For 17 crystals that contain molybdenum, the density and volume per atom given here were computed at the MACE-MPA-0 level using MACE 0.3.16. Unlike the other columns, the mean atomic mass is obtained from the formula rather than from the calculations.

| crystal | density (g/cm³) | volume per atom (Å³) | mean atomic mass (u) |
|---|---|---|---|
| FeMo3N4 (P2/m) | 8.671 | 9.57 | 50 |
| ZrCr2MoN4 (P-3m1) | 7.325 | 9.84 | 43 |
| Al2MoB2 (Imm2) | 4.634 | 12.29 | 34 |
| TiCo2MoSi2 (Pmn2_1) | 6.957 | 12.65 | 53 |
| NiMo (P4/mmm) | 9.581 | 13.40 | 77 |
| Re3MoO12 (P4/mmm) | 6.373 | 13.79 | 53 |
| TaWMoP3 (P3m1) | 10.499 | 14.59 | 92 |
| TaCoMo (P3m1) | 12.545 | 14.82 | 112 |
| TiAl2Mo (Pmmm) | 5.297 | 15.50 | 49 |
| W5Mo2 (Fmmm) | 16.562 | 15.91 | 159 |
| WMo (Ama2) | 14.487 | 16.04 | 140 |
| TaMo3 (P4/mmm) | 11.940 | 16.30 | 117 |
| MnAl9HgMo (P-6m2) | 4.811 | 17.09 | 50 |
| TiCuMo (half-Heusler) | 6.521 | 17.60 | 69 |
| BaMo6S8 (R-3) | 5.368 | 19.99 | 65 |
| Mo2TeS3 (Ima2) | 5.664 | 20.31 | 69 |
| Ba2FeMoSe6 (I4/m) | 5.727 | 26.10 | 90 |

There is a general tendency for the density to increase along with the mean atomic mass, with some departures from it. The trend does not hold for BaMo6S8 and ZrCr2MoN4. Although the mean atomic mass of BaMo6S8 is higher (65 u compared with 43 u), its density of 5.368 g/cm³ is lower than the 7.325 g/cm³ of ZrCr2MoN4. The atoms of BaMo6S8 occupy more space than those of ZrCr2MoN4 (19.99 Å³ against 9.84 Å³ per atom). This outweighs their greater mass and makes BaMo6S8 the less dense crystal, since density is the mean atomic mass divided by the volume per atom. Another exception concerns Mo2TeS3 and FeMo3N4. Although the mean atomic mass of Mo2TeS3 (69 u) is higher than that of FeMo3N4 (50 u), the density of Mo2TeS3 (5.664 g/cm³) is lower than that of FeMo3N4 (8.671 g/cm³). The lower density of Mo2TeS3 compared with FeMo3N4, despite its heavier atoms, follows from the volume per atom: 20.31 Å³ for Mo2TeS3 against 9.57 Å³ for FeMo3N4. As density equals mean atomic mass over volume per atom, this fully explains the result. Among the crystals listed, W5Mo2 has the highest density, at 16.562 g/cm³, while Al2MoB2 has the lowest, at 4.634 g/cm³. Calculations of this kind do not show whether all of these crystals can be made, and some of them exist only on paper.